**Results for crystals of three elements: Fermi velocity and net spin moment per atom**

For 7 crystals of three elements, the following table gives the Fermi velocity and net spin moment per atom as calculated with LDA (VWN) in FLEUR MaX-R8.1. The crystal structures come from an earlier relaxation with PBE.

```
crystal  structure  mean Fermi velocity (×10⁵ m/s)  net moment per atom (μB)
Fe2CoNi        R3m                            2.11                       1.8
GdLuIn2    Heusler                            3.82                       1.8
TbInAu2    Heusler                            1.47                       1.5
InFeCo2    Heusler                            4.90                       1.3
MnAuIr2       Pmm2                            2.62                       0.8
CrMoN2      P4/mmm                            3.63                       0.5
NiPt2Rh       P3m1                            2.68                       0.4
```

Of the crystals in the table, 3 contain indium. Their mean net spin moment per atom is 1.5 μB, that of the others 0.9 μB. We find no clear connection between the net spin moment per atom and the Fermi velocity of these crystals.